### Computed density of states near the Fermi level and defect formation energy for selected point defects in crystals that contain silicon

We calculated the density of states near the Fermi level and defect formation energy for 6 point defects in crystals that contain silicon with PBE in VASP. The results are given in the table.

```json
[
  {"crystal": "Si7C", "crystal structure": "Amm2", "defect": "Si-on-C antisite, cell of 32 atoms", "DOS within 0.4 eV of the Fermi level (states/eV per atom)": 0.09, "defect formation energy (eV)": -1.96},
  {"crystal": "W3MoSi8", "crystal structure": "Cmmm", "defect": "W vacancy (site 1 of 2), cell of 35 atoms", "DOS within 0.4 eV of the Fermi level (states/eV per atom)": 0.14, "defect formation energy (eV)": 3.14},
  {"crystal": "MoSiGe", "crystal structure": "I4mm", "defect": "Mo vacancy, cell of 26 atoms", "DOS within 0.4 eV of the Fermi level (states/eV per atom)": 0.19, "defect formation energy (eV)": 2.89},
  {"crystal": "TaSiC2", "crystal structure": "R3m", "defect": "Si vacancy, cell of 27 atoms", "DOS within 0.4 eV of the Fermi level (states/eV per atom)": 0.28, "defect formation energy (eV)": 3.24},
  {"crystal": "MoSi3C4", "crystal structure": "P3m1", "defect": "C vacancy (site 3 of 4), cell of 31 atoms", "DOS within 0.4 eV of the Fermi level (states/eV per atom)": 0.28, "defect formation energy (eV)": 0.93},
  {"crystal": "Mo3Si", "crystal structure": "Pm-3n", "defect": "Si vacancy, cell of 31 atoms", "DOS within 0.4 eV of the Fermi level (states/eV per atom)": 0.50, "defect formation energy (eV)": 3.41}
]
```

The density of states near the Fermi level was highest for the Si vacancy in Mo3Si and lowest for the Si-on-C antisite in Si7C, with values of 0.50 states/eV per atom and 0.09 states/eV per atom. Crystals with a higher defect formation energy mostly had a higher density of states near the Fermi level as well, though the tendency was not strict. Comparing the W vacancy in W3MoSi8 with the C vacancy in MoSi3C4 gave a counterexample. The defect formation energy of the W vacancy in W3MoSi8, 3.14 eV, was higher than that of the C vacancy in MoSi3C4, 0.93 eV, whereas its density of states near the Fermi level, 0.14 states/eV per atom, was lower than the 0.28 states/eV per atom found for the C vacancy in MoSi3C4. The defects were neutral, and their energies were for atoms exchanged with the pure elements.